Here we have 12 crystals of space group Pmm2, and for each one the table lists the minimum optical phonon frequency and longitudinal speed of sound, which we calculated with EAM in LAMMPS.

```
crystal      min. optical phonon at Γ (cm⁻¹)  longitudinal speed of sound (km/s)
Co3Ni3Cu2                              119.5                                 5.4
FeCo2Ni                                116.5                                 5.3
Fe2Co3Ni2Pd                            124.3                                 5.0
FeCo2Pd                                102.1                                 4.9
Fe2CoNi4Pt                             112.1                                 4.8
Fe2NiPd                                 96.4                                 4.7
Fe2Ni6Pd3Pt                             75.6                                 4.6
FeCo2Pt                                 97.1                                 4.5
Ni2PdPt                                 84.1                                 4.1
Ni2AgAu                                 68.0                                 3.9
CoAgAu2                                 65.9                                 3.7
CuPtMo2                                 55.2                                 3.5
```

A crystal with a higher longitudinal speed of sound here usually also has a higher minimum optical phonon frequency, though it isn't a strict rule. Not every crystal fits, though. Co3Ni3Cu2 has a longitudinal speed of sound of 5.4 km/s against 5.0 km/s for Fe2Co3Ni2Pd, but its minimum optical phonon frequency, at 119.5 cm⁻¹, is lower than the 124.3 cm⁻¹ of Fe2Co3Ni2Pd. The longitudinal speed of sound spans from 3.5 km/s for CuPtMo2 up to 5.4 km/s for Co3Ni3Cu2. Now follow one series down a group of the periodic table: FeCo2Ni 5.3 km/s, FeCo2Pd 4.9 km/s, FeCo2Pt 4.5 km/s. The longitudinal speed of sound goes down at each step. The 7 crystals that contain iron have a mean longitudinal speed of sound of 4.8 km/s, and the rest have one of 4.1 km/s.